Calculated effective electron mass, band gap and effective hole mass for crystals of space group C2

For 15 crystals of space group C2 I computed the effective electron mass, band gap and effective hole mass with HSE06 in VASP, and the results are collected in the table below. Unlike the other columns, the mean atomic mass is simply worked out from the formula.

```
crystal,electron mass (mₑ),band gap (eV),hole mass (mₑ),mean atomic mass (u)
Al2Ag2SO3,0.300,2.20,1.76,43.7
Al2Ag2S3O,0.297,2.99,1.63,47.7
Na2BiSbO4,0.415,2.21,1.29,55.1
CdAg2SiSe2S2,0.182,1.74,1.00,72.3
AlGa3Ag4S8,0.204,2.48,0.64,57.8
Cd2Cu3AgI8,0.273,2.68,0.63,109.9
La2TaNbS8,0.515,1.30,0.46,67.3
Ga2Au2TeS3,0.167,1.62,0.45,94.6
AlGa3Ag4Se8,0.131,1.62,0.35,81.2
Zn4Si3SnP8,0.375,2.02,0.34,44.5
MgBe3Ge4P8,0.613,1.76,0.32,36.9
ZnSiSbAs,0.121,1.06,0.26,72.5
AlGa3Ag4Te8,0.110,1.35,0.24,105.5
Zn2Ge2SbP3,0.148,1.45,0.22,61.3
Zn4Ge2SnPbAs8,0.041,0.62,0.10,83.3
```

As a rough rule in this table, the mean atomic mass is lower for crystals whose effective electron mass is larger, although not every pair follows it. This does not hold for Cd2Cu3AgI8 and ZnSiSbAs: the effective electron mass of Cd2Cu3AgI8 is larger (0.273 mₑ compared with 0.121 mₑ), but its mean atomic mass is higher, 109.9 u against 72.5 u.

Likewise, the effective electron mass of La2TaNbS8 is larger than that of Al2Ag2S3O (0.515 mₑ compared with 0.297 mₑ), although its mean atomic mass (67.3 u) is higher than the 47.7 u found for Al2Ag2S3O. Of all the entries, MgBe3Ge4P8 shows the largest effective electron mass (0.613 mₑ) and Zn4Ge2SnPbAs8 the smallest (0.041 mₑ). The 3 crystals that contain phosphorus have a mean effective electron mass of 0.379 mₑ, against 0.230 mₑ for the rest.